Table of maximum zone-centre phonon frequency without LO shift, volume per atom, elastic constant C13 and elastic constant C33 for crystals that contain carbon

The table below lists maximum zone-centre phonon frequency without LO shift, volume per atom, elastic constant C13 and elastic constant C33 for 11 crystals that contain carbon, calculated with SevenNet-0 in SevenNet.

| crystal | structure | max. phonon at Γ, no LO shift (cm⁻¹) | volume per atom (Å³) | C13 (GPa) | C33 (GPa) |
|---|---|---|---|---|---|
| Ta2NbC3 | P-3m1 | 580 | 11.325 | 244.3 | 423.95 |
| TiCr2MoC2 | P4mm | 760 | 10.795 | 218.5 | 417.83 |
| Hf4NbC5 | R-3m | 650 | 12.319 | 187.4 | 414.69 |
| ScHf2C3 | P-3m1 | 705 | 12.754 | 155.1 | 383.56 |
| NbCr2CN2 | P3m1 | 711 | 9.636 | 135.7 | 520.18 |
| NbSiC | P4/nmm | 699 | 12.255 | 128.6 | 442.43 |
| TiMoC | I-4m2 | 750 | 12.788 | 108.0 | 280.23 |
| NbAl4C4 | P-3m1 | 821 | 11.610 | 89.8 | 310.53 |
| Si3C | R3m | 683 | 14.475 | 85.0 | 209.45 |
| GeSnCO | P3m1 | 515 | 16.030 | 79.9 | 144.53 |
| Al2TeC | R3m | 672 | 19.282 | 12.7 | 29.00 |

There is a tendency for elastic constant C13 and elastic constant C33 to go up together, with some exceptions. Compare TiCr2MoC2 and NbCr2CN2: elastic constant C13 218.5 GPa and 135.7 GPa, elastic constant C33 417.83 GPa and 520.18 GPa. Here the crystal with the higher elastic constant C13 has the lower elastic constant C33, against the trend. Of all entries, Ta2NbC3 shows the highest elastic constant C13 (244.3 GPa) and Al2TeC the lowest (12.7 GPa).